### A table of band gap and ionisation energy for films that contain indium

Below are 11 films that contain indium. For each one the table gives the band gap and ionisation energy, as calculated with PBEsol in GPAW 26.7.0.

```
crystal            crystal structure    film  band gap (eV)  ionisation energy (eV)
TaInO4(001)                     P2/c   7.8 Å            2.6                   6.634
CsInSe3(100)                  P2_1/c   8.0 Å            1.7                   4.700
GaIn2Sb3(100)                  I-4m2   4.5 Å            0.7                   4.787
ScInCu2O4(010)                  C2/m   4.9 Å            0.7                   4.408
InAlN2(110)                   P4/mmm   8.8 Å            0.5                   3.864
AlIn5As6(010)                     Cm  19.1 Å            0.5                   4.923
InTlTe2(101)                  I4/mcm  10.8 Å            0.5                   4.674
InN(110)                 zinc blende  10.6 Å            0.4                   5.289
GaIn2As3(11-20)                 P3m1   6.3 Å            0.3                   4.972
AlIn2Sb2As(11-20)               P3m1   6.6 Å            0.2                   4.873
In3SbAs2(100)                  I-4m2   6.6 Å            0.2                   4.708
```

For ionisation energy, the extremes are TaInO4(001) (6.634 eV), with the highest value, and InAlN2(110) (3.864 eV), with the lowest value. There is no obvious link between band gap and ionisation energy among these crystals.